**Calculated maximum shift of a host atom and outward shift of the neighbours of point defects in crystals that contain arsenic**

The entries in the table are the maximum shift of a host atom and outward shift of the neighbours of 11 point defects in crystals that contain arsenic, computed with MACE-MPA-0 in MACE 0.3.16.

| crystal | crystal structure | defect | max. shift of a host atom (Å) | mean outward shift of neighbours (Å) |
|---|---|---|---|---|
| AlGa5As3P3 | Pm | As vacancy (site 2 of 3), cell of 23 atoms | 0.524 | -0.402 |
| Al2GaB2As5 | Imm2 | Al vacancy (site 2 of 2), cell of 49 atoms | 0.485 | -0.318 |
| GeSnAsP | Cm | Ge vacancy, cell of 35 atoms | 0.416 | 0.139 |
| Ca3VAs2C | P-6m2 | V vacancy, cell of 27 atoms | 0.397 | 0.397 |
| K2Be2AsP | P-6m2 | Be vacancy (next to 3 P), cell of 23 atoms | 0.216 | 0.096 |
| Li2Mg2BiAs | Pmm2 | Mg vacancy (3-fold site), cell of 35 atoms | 0.192 | 0.106 |
| ZrAs | P6_3/mmc | Zr vacancy, cell of 31 atoms | 0.155 | -0.100 |
| AsP | – | As-on-P antisite (site 3 of 3), sheet, cell of 36 atoms | 0.118 | 0.067 |
| LaCrAsS | P4/nmm | La vacancy, cell of 31 atoms | 0.112 | -0.067 |
| Al8SbAs7 | C2 | Al-on-As antisite (site 1 of 4), cell of 32 atoms | 0.108 | 0.088 |
| GaIn4SbAs4 | R3m | As-on-In antisite (site 2 of 4), cell of 30 atoms | 0.050 | -0.041 |

For these crystals, the outward shift of the neighbours and the maximum shift of a host atom appear to be unrelated. Of the crystals listed, the As vacancy in AlGa5As3P3 has the largest maximum shift of a host atom, 0.524 Å, and the As-on-In antisite in GaIn4SbAs4 the smallest, 0.050 Å.